### Table of mean nearest-neighbour distance and layer spacing for sheets that contain platinum

The table lists the mean nearest-neighbour distance and layer spacing of 12 sheets that contain platinum. All values were calculated with MACE-MPA-0+D3(BJ) in MACE.

| crystal | form | mean nearest-neighbour distance (Å) | layer spacing (Å) |
|---|---|---|---|
| HfPt2Se6 | 2 layers | 2.54 | 6.018 |
| HfPtSe3S | 2 layers | 2.50 | 5.848 |
| ZrPtSe2S2 | 4 layers | 2.48 | 5.801 |
| HfPtSe2S2 | 2 layers | 2.48 | 6.022 |
| PtSnSe2S2 | 3 layers | 2.48 | 5.577 |
| Pt2SnSe3S3 | 2 layers | 2.45 | 5.584 |
| HfPtS4 | 2 layers | 2.44 | 5.611 |
| PtSnS4 | 2 layers | 2.44 | 5.342 |
| PtSiTeSe2S | 2 layers | 2.43 | 5.804 |
| PtS2 | 2 layers | 2.39 | 4.858 |
| PdPtCl4 | 2 layers | 2.32 | 4.933 |
| PtO2 | parallel, O over O | 2.05 | 4.771 |

Of all crystals in the table, HfPtSe2S2 has the largest layer spacing, at 6.022 Å. The smallest layer spacing belongs to PtO2, at 4.771 Å. The table shows a link between the two properties. A larger mean nearest-neighbour distance mostly comes with a larger layer spacing. Compare PtSnSe2S2 with PtSiTeSe2S. The mean nearest-neighbour distance is larger for PtSnSe2S2 (2.48 Å) than for PtSiTeSe2S (2.43 Å). Still, the layer spacing of PtSnSe2S2 is smaller, at 5.577 Å against 5.804 Å. The tendency also fails for HfPtSe3S and HfPtSe2S2. Of the two, HfPtSe3S has the larger mean nearest-neighbour distance, 2.50 Å against 2.48 Å. Even so, its layer spacing of 5.848 Å is smaller than the value of 6.022 Å for HfPtSe2S2. The layer spacing averages 5.808 Å over the 7 crystals that contain selenium. Over the rest it averages 5.103 Å.